The following table gives the mean nearest-neighbour distance and bulk modulus for 9 crystals that contain oxygen. Every entry is the result of a SevenNet-l3i5 calculation performed with SevenNet 0.13.0.

| crystal | mean nearest-neighbour distance (Å) | bulk modulus (GPa) |
|---|---|---|
| Sr4ZrO6 (R-3c) | 2.30 | 85.1 |
| In4PClO4 (C2/m) | 2.27 | 67.2 |
| Mg2ScGa3O8 (R-3m) | 2.01 | 151.9 |
| LuTaSi2O8 (I-4m2) | 1.72 | 220.0 |
| Ba2ScSnO6 (Fm-3m) | 2.27 | 130.6 |
| Zr3HfZn4O12 (R3) | 2.02 | 144.9 |
| Ba3Zr2Nb2O12 (R-3m) | 2.19 | 159.4 |
| Ti2N2O (I4/mmm) | 1.90 | 180.0 |
| Ca2ZrTiO6 (P4/mmm) | 2.15 | 166.7 |

The mean nearest-neighbour distance ranges from 1.72 Å for LuTaSi2O8 to 2.30 Å for Sr4ZrO6. On the whole, crystals with a larger mean nearest-neighbour distance have a lower bulk modulus, although there are exceptions. Consider Ba3Zr2Nb2O12 and Zr3HfZn4O12. The mean nearest-neighbour distance is 2.19 Å for Ba3Zr2Nb2O12 and 2.02 Å for Zr3HfZn4O12, so Ba3Zr2Nb2O12 has the larger mean nearest-neighbour distance. Its bulk modulus, however, is higher: 159.4 GPa, as against 144.9 GPa.